The table lists the volume per atom, maximum zone-centre phonon frequency without LO shift, minimum optical phonon frequency and formation energy of 12 crystals of space group P-6m2 that contain chlorine, which I calculated with MACE-MPA-0 in MACE 0.3.16.

| crystal | volume per atom (Å³) | max. phonon at Γ, no LO shift (cm⁻¹) | min. optical phonon at Γ (cm⁻¹) | formation energy (eV/atom) |
|---|---|---|---|---|
| NaNbNCl | 14.386 | 591.8 | −109 | −0.65 |
| KNbNCl | 16.669 | 553.3 | −130 | −0.53 |
| RbNbNCl | 18.034 | 582.1 | −157 | −0.42 |
| Li3BrCl2 | 18.947 | 407.7 | 15 | −1.77 |
| Mn2AsCl | 19.252 | 222.9 | −47 | −0.28 |
| Mn2SbCl | 21.658 | 142.8 | −57 | −0.07 |
| Mg2PCl | 22.822 | 305.5 | 105 | −0.98 |
| Ag3BrCl2 | 23.330 | 201.6 | −33 | −0.48 |
| Tl3BrCl2 | 36.495 | 179.8 | 20 | −1.06 |
| Tl3ICl2 | 38.391 | 176.1 | 19 | −0.99 |
| CsBa2AsCl2 | 39.340 | 153.8 | 33 | −1.76 |
| Cs3ICl2 | 48.310 | 148.1 | 24 | −1.90 |

The highest formation energy I found is that of Mn2SbCl (−0.07 eV/atom). The lowest formation energy is that of Cs3ICl2 (−1.90 eV/atom). Crystals with a higher formation energy mostly have a lower minimum optical phonon frequency. Compared with Li3BrCl2, Mg2PCl has a higher formation energy (−0.98 eV/atom against −1.77 eV/atom) and still a minimum optical phonon frequency that is higher (105 cm⁻¹ against 15 cm⁻¹). In the table, a negative phonon frequency stands for an imaginary one. Where one appears, the structure is not stable in this form.